Calculated values: density of states near the Fermi level and work function of films that contain germanium

The table below lists the density of states near the Fermi level and work function of 15 films that contain germanium, calculated with LDA in GPAW. The calculations start from structures previously relaxed with PBE.

\begin{tabular}{lrrrr}
\hline
crystal & crystal structure & film & DOS within 0.2 eV of the Fermi level (states/eV per atom) & work function (eV) \\
\hline
Ni2PtGe3(010) & – & 10 Å, Pt at the surface & 0.35 & 5.153 \\
LiAg2Ge(110) & Heusler & 6.8 Å & 0.35 & 4.508 \\
Pd2SiGe(100) & Pmn2\_1 & 5.2 Å & 0.37 & 4.818 \\
W3Si5Ge(010) & Fmm2 & 20.7 Å & 0.39 & 4.601 \\
GePb(110) & zinc blende & 6.8 Å & 0.44 & 4.669 \\
NiGe(100) & Pnma & 8.1 Å & 0.56 & 4.873 \\
PdPtSiGe(100) & Pmn2\_1 & 3.6 Å & 0.60 & 4.938 \\
HfVGe(001) & I4/mmm & 21.6 Å & 0.65 & 3.484 \\
MoGe2(001) & – & 12 Å, Ge at the surface & 0.67 & 4.675 \\
NiIrGe2(100) & Pmn2\_1 & 3.6 Å & 0.74 & 4.912 \\
Al2Mo3Ge4(001) & – & 12 Å, Al at the surface & 0.77 & 3.630 \\
NbGe2(0001) & P6\_222 & 11.4 Å & 0.79 & 4.523 \\
Mo3Ge4As2(001) & – & 12 Å, As at the surface & 0.79 & 5.016 \\
Ti2SiGe(110) & – & 7 Å, Ge at the surface & 0.88 & 4.792 \\
SrAlGe(11-20) & P-6m2 & 4.3 Å & 1.00 & 3.621 \\
\hline
\end{tabular}

The work function and the density of states near the Fermi level of these crystals show no evident connection. The density of states near the Fermi level of Pd2SiGe(100) is 0.37 states/eV per atom, that of Ti2SiGe(110) is 0.88 states/eV per atom, even though their work function is nearly identical (4.818 eV and 4.792 eV).